For 6 crystals of space group I4/mcm, the band gaps were calculated with PBE0 in the unnamed plane-wave code, and the results are collected in the table. All structures used here had previously been relaxed with PBEsol. The mean atomic mass follows from the formula alone and does not come from the calculations.

| crystal | mean atomic mass (u) | band gap (eV) |
|---|---|---|
| Ba3SiO5 | 57.79 | 5.70 |
| Ba3SnO5 | 67.86 | 3.57 |
| ScTlTe2 | 126.13 | 2.27 |
| LuTlTe2 | 158.64 | 2.19 |
| YTlTe2 | 137.12 | 1.68 |
| InTlTe2 | 143.60 | 1.23 |

Crystals with a higher mean atomic mass tend to have a smaller band gap. The trend does not hold everywhere. Compared with YTlTe2, LuTlTe2 has a higher mean atomic mass (158.64 u against 137.12 u), but its band gap is larger (2.19 eV against 1.68 eV). Among these crystals, the band gap is largest for Ba3SiO5 and smallest for InTlTe2, at 5.70 eV and 1.23 eV respectively.